### Results for crystals of three elements: bulk modulus and band gap

The bulk modulus and band gap reported here for 20 crystals of three elements are calculated values. They were obtained with Quantum ESPRESSO, using rev-vdW-DF2.

```
crystal          structure  bulk modulus (GPa)  band gap (eV)
La2GeBr2              R-3m                25.4           0.37
TaWTe4               P-6m2                37.4           0.00
SiTeS                 Ima2                13.6           0.73
Al2TeSe                R3m                26.2           1.04
AlSiTe                R-3m                32.0           0.88
Pb2TeSe             P4/mmm                45.4           0.17
LaTeCl              P6_3mc                42.5           2.15
SiBiTe3              P-31m                22.4           0.63
KZnF3     cubic perovskite                77.5           3.68
ZrSeS                 P2/m                34.0           0.32
GaInS2                  Cm                33.0           1.29
InGeTe3              P-31m                25.3           0.20
Cd3H4O5              P-3m1                49.0           0.79
Ga2TeSe                R3m                27.3           0.25
AlBN2                   Pm               136.9           1.59
ScAlCl6                 R3                18.6           3.66
La2GeI2               R-3m                24.2           0.36
KCdF3     cubic perovskite                60.1           2.93
MoSeS                 P3m1                49.8           0.00
W3Se5S                  Cm                50.7           0.94
```

The bulk modulus ranges from 13.6 GPa for SiTeS to 136.9 GPa for AlBN2. No clear relation between the bulk modulus and the band gap is apparent in this table.